Computed densities of states near the Fermi level for a set of crystals that contain lead

The following values of densities of states near the Fermi level for 15 crystals that contain lead are calculated, not measured. The calculations used PBE as implemented in FLEUR MaX-R8.1. All structures used here had previously been relaxed with r2SCAN. The mean atomic mass is not a calculated result but follows directly from the formula.

\begin{tabular}{lrrr}
\hline
crystal & structure & DOS within 0.2 eV of the Fermi level (states/eV per atom) & mean atomic mass (u) \\
\hline
Ge4SnPb & P3m1 & 0.122 & 103 \\
GeSnPb3C3 & Pmm2 & 0.166 & 106 \\
SiPb2 & Imm2 & 0.196 & 147 \\
ZnPbSeS & P4/mmm & 0.216 & 96 \\
TiNbPb2O6 & P4/mmm & 0.243 & 65 \\
BaHgPb & C2/m & 0.256 & 182 \\
Au3Pb & Pmmn & 0.297 & 200 \\
Zn2Ge2Pb & I4/mmm & 0.300 & 97 \\
Mg5Pb & R32 & 0.429 & 55 \\
HgPb2Te2Se & I4mm & 0.443 & 158 \\
Rh3Pb2Se2 & R-3m & 0.468 & 126 \\
PdPb2 & I4/mcm & 0.506 & 174 \\
SrAl2PbO6 & P4/mmm & 0.548 & 44 \\
GeSnPbC & P3m1 & 0.569 & 103 \\
V3Pb & Pm-3n & 1.368 & 90 \\
\hline
\end{tabular}

The mean atomic mass and the density of states near the Fermi level do not appear to be related in any consistent way here. Of the crystals listed, V3Pb has the highest density of states near the Fermi level (1.368 states/eV per atom) and Ge4SnPb the lowest (0.122 states/eV per atom).